Listed below are 7 films that contain cadmium with their surface energy and mean nearest-neighbour distance, all calculated in LAMMPS with bond-order.

| crystal | crystal structure | film | surface energy (J/m²) | mean nearest-neighbour distance (Å) |
|---|---|---|---|---|
| CdSe(11-20) | wurtzite | 8.6 Å | 0.743 | 2.606 |
| CdTe(110) | zinc blende | 11.5 Å | 0.572 | 2.801 |
| Cd2TeSe(100) | Pmn2_1 | 8.9 Å | 0.643 | 2.652 |
| ZnCd2Te3(100) | I-4m2 | 9.1 Å | 0.621 | 2.703 |
| ZnCd4Te5(100) | Imm2 | 9.2 Å | 0.599 | 2.723 |
| Cd3Te2Se(010) | Imm2 | 6.7 Å | 0.594 | 2.682 |
| ZnCdTe2(010) | Cm | 11.1 Å | 0.646 | 2.656 |

The highest surface energy is found for CdSe(11-20) and the lowest for CdTe(110), with 0.743 J/m² and 0.572 J/m². Where the mean nearest-neighbour distance is larger, the surface energy is usually lower. One exception is ZnCd2Te3(100). It has a larger mean nearest-neighbour distance than Cd3Te2Se(010), 2.703 Å against 2.682 Å, but a higher surface energy, 0.621 J/m² against 0.594 J/m². The 3 crystals that contain selenium have a mean surface energy of 0.660 J/m². The others average 0.609 J/m².